The following table holds calculated values of the density and mean nearest-neighbour distance for 10 crystals of two elements. The calculations were done with SevenNet-l3i5 in SevenNet 0.13.0.

```
crystal    structure  density (g/cm³)  mean nearest-neighbour distance (Å)
CuS      zinc blende             4.52                                 2.25
Y2O3            Ia-3             4.89                                 2.27
Mn3Al          Fm-3m             6.84                                 2.47
CrSb2           Pnn2             6.97                                 2.70
VCr3           Fm-3m             7.18                                 2.50
Au2S3           Fdd2             7.34                                 2.40
TaCr2       P6_3/mmc            11.33                                 2.57
Hf2Si         I4/mcm            11.38                                 2.73
ErTl3     Cu3Au type            12.00                                 3.37
IrW             Pmma            20.52                                 2.75
```

The density and the mean nearest-neighbour distance broadly rise together: the crystals with a higher density mostly have a larger mean nearest-neighbour distance. An exception is seen with Au2S3 and CrSb2: Au2S3 has the higher density (7.34 g/cm³ against 6.97 g/cm³), yet its mean nearest-neighbour distance (2.40 Å) is smaller than that of CrSb2 (2.70 Å). The density is highest for IrW (20.52 g/cm³) and lowest for CuS (4.52 g/cm³).